# Crystals of space group C2/m that contain oxygen: minimum direct gaps

This table lists the minimum direct gaps of 9 crystals of space group C2/m that contain oxygen, calculated with HSE06@PBE in GPAW. All calculations start from structures previously relaxed with r2SCAN. Unlike the other columns, the mean atomic mass is obtained from the formula alone.

```json
[
  {"crystal": "HfWO5", "minimum direct gap (eV)": 3.994, "mean atomic mass (u)": 63.19},
  {"crystal": "Ga4GeO8", "minimum direct gap (eV)": 4.104, "mean atomic mass (u)": 36.89},
  {"crystal": "Zn2As2O7", "minimum direct gap (eV)": 4.446, "mean atomic mass (u)": 35.69},
  {"crystal": "LuGaO3", "minimum direct gap (eV)": 5.100, "mean atomic mass (u)": 58.54},
  {"crystal": "Mg5Zn2O7", "minimum direct gap (eV)": 5.405, "mean atomic mass (u)": 26.02},
  {"crystal": "Zr3HfO8", "minimum direct gap (eV)": 5.592, "mean atomic mass (u)": 48.35},
  {"crystal": "TaAlO4", "minimum direct gap (eV)": 6.340, "mean atomic mass (u)": 45.32},
  {"crystal": "ZrO2", "minimum direct gap (eV)": 6.628, "mean atomic mass (u)": 41.07},
  {"crystal": "LuYSi2O7", "minimum direct gap (eV)": 6.635, "mean atomic mass (u)": 39.28}
]
```

Within the present data, the mean atomic mass gives little indication of the minimum direct gap. Of the crystals listed, LuYSi2O7 has the largest minimum direct gap (6.635 eV) and HfWO5 the smallest (3.994 eV).